## Results table: maximum zone-centre phonon frequency without LO shift, longitudinal speed of sound, lattice thermal conductivity at 300 K and Poisson's ratio of crystals that contain oxygen

For 15 crystals that contain oxygen, the maximum zone-centre phonon frequency without LO shift, longitudinal speed of sound, lattice thermal conductivity at 300 K and Poisson's ratio were calculated in UPET 0.3.1 at the PET-OMAD-S level and are listed below.

| crystal | max. phonon at Γ, no LO shift (cm⁻¹) | longitudinal speed of sound (km/s) | lattice thermal conductivity at 300 K (W/(m K)) | Poisson's ratio |
|---|---|---|---|---|
| BeO (wurtzite) | 862 | 11.5 | 347 | 0.2217 |
| SiO2 (rutile) | 911 | 11.4 | 81 | 0.2085 |
| TiO2 (P2_1/c) | 773 | 8.5 | 10 | 0.2855 |
| CaMgO2 (R-3m) | 512 | 8.3 | 15 | 0.2322 |
| CaO (rock salt) | 269 | 7.8 | 20 | 0.2184 |
| Mg3ZnGe2O8 (R-3m) | 741 | 7.8 | 16 | 0.2712 |
| NaCoO2 (R-3m) | 578 | 7.2 | 31 | 0.2648 |
| Ba2TiSnO6 (Fm-3m) | 736 | 6.6 | 6 | 0.2408 |
| Sr6TiO8 (Fm-3m) | 574 | 6.2 | 4 | 0.2251 |
| Mg2GaIn3O8 (R-3m) | 604 | 6.2 | 15 | 0.3251 |
| Ca2Nb2O7 (C2/m) | 856 | 6.0 | 4 | 0.3507 |
| Sr6ZrO8 (Fm-3m) | 549 | 5.8 | 4 | 0.2492 |
| LuPO4 (I4_1/amd) | 1015 | 5.7 | 5 | 0.2531 |
| HfO2 (P2_1/c) | 751 | 5.6 | 11 | 0.2784 |
| Bi2SeO2 (I4/mmm) | 410 | 3.6 | 2 | 0.3387 |

Lattice thermal conductivity at 300 K and longitudinal speed of sound tend to rise together here, with some exceptions. Compare HfO2 with Sr6TiO8. The lattice thermal conductivity at 300 K of HfO2 is higher (11 W/(m K) against 4 W/(m K)), yet its longitudinal speed of sound (5.6 km/s) is lower than that of Sr6TiO8 (6.2 km/s). Of all entries, BeO has the highest lattice thermal conductivity at 300 K at 347 W/(m K), while Bi2SeO2 has the lowest at 2 W/(m K).

Whether every crystal listed here can actually be made is not something these calculations establish. Some of them exist only on paper.